# Calculated ionisation energy, minimum direct gap and electron affinity of films that contain antimony

Each row holds one of 9 films that contain antimony. The columns give the ionisation energy, minimum direct gap and electron affinity, calculated with r2SCAN in the unnamed code. The crystal structures had been relaxed with PBEsol before these calculations.

```
crystal             crystal structure    film  ionisation energy (eV)  minimum direct gap (eV)  electron affinity (eV)
GaInSb2(11-20)                   P3m1   8.9 Å                   4.956                    1.433                     3.8
In2SbAs(11-20)                    R3m  11.2 Å                   4.885                    0.878                     4.0
SrCaCd4Sb4(010)                  C2/m   4.7 Å                   4.696                    1.665                     3.1
SbPO4(010)                     P2_1/m  10.9 Å                   7.061                    4.194                     3.1
GaIn2Sb3(11-20)                  P3m1   6.8 Å                   4.770                    0.747                     4.5
GaInSbAs(11-20)                  P3m1  10.7 Å                   5.010                    1.140                     3.9
Al3Ga2SbAs4(11-20)                R3m   6.1 Å                   5.325                    0.388                     4.9
HfTiCo2Sb2(11-20)                 R3m   8.4 Å                   4.268                    0.344                     4.0
CdSnSb2(11-20)                    R3m   4.6 Å                   5.103                    0.987                     4.2
```

The electron affinity and the minimum direct gap tend to move in opposite directions. Where the electron affinity is larger, the minimum direct gap is mostly smaller. GaIn2Sb3(11-20) and HfTiCo2Sb2(11-20) go against this tendency. GaIn2Sb3(11-20) has the larger electron affinity of the two (4.5 eV against 4.0 eV). Yet its minimum direct gap is larger (0.747 eV against 0.344 eV). The largest value of the minimum direct gap is 4.194 eV, for SbPO4(010). The smallest is 0.344 eV, for HfTiCo2Sb2(11-20).